**Survey of minimum direct gap and ionisation energy across films with (010) faces**

Listed below are 8 films with (010) faces together with their minimum direct gap and ionisation energy, each obtained from an AM05 calculation in SIESTA 5.4.2. Prior to these calculations, all structures had been relaxed using r2SCAN.

```
crystal         crystal structure             film  minimum direct gap (eV)  ionisation energy (eV)
ZrTiO4(010)                P2_1/m            5.8 Å                      4.0                    7.31
Y2Si2O7(010)               P2_1/c           16.2 Å                      4.4                    6.20
ZnSiAsP(010)                   Cc            3.9 Å                      1.3                    5.47
Ta2O5(010)                   Pmmn           19.5 Å                      1.9                    5.41
OsP2(010)                    Pnnm           14.7 Å                      0.6                    5.28
Pb3TeSe2(010)                C2/c           13.2 Å                      0.8                    4.64
Ge2Sb2Te5(010)                 Cm            6.0 Å                      0.7                    4.44
Si2Ge3Sn(010)                Imm2  6.1 Å, H-capped                      1.2                    4.14
```

The ionisation energy ranges from 4.14 eV for Si2Ge3Sn(010) up to 7.31 eV for ZrTiO4(010). On balance, a higher ionisation energy goes with a larger minimum direct gap in this set. One departure from the trend involves OsP2(010) and Si2Ge3Sn(010). The ionisation energy is 5.28 eV for OsP2(010) and 4.14 eV for Si2Ge3Sn(010), whereas the minimum direct gap is 0.6 eV and 1.2 eV respectively, so the minimum direct gap of OsP2(010) is smaller despite its higher ionisation energy. The 3 crystals that contain oxygen have a mean ionisation energy of 6.31 eV, against 4.79 eV for the rest.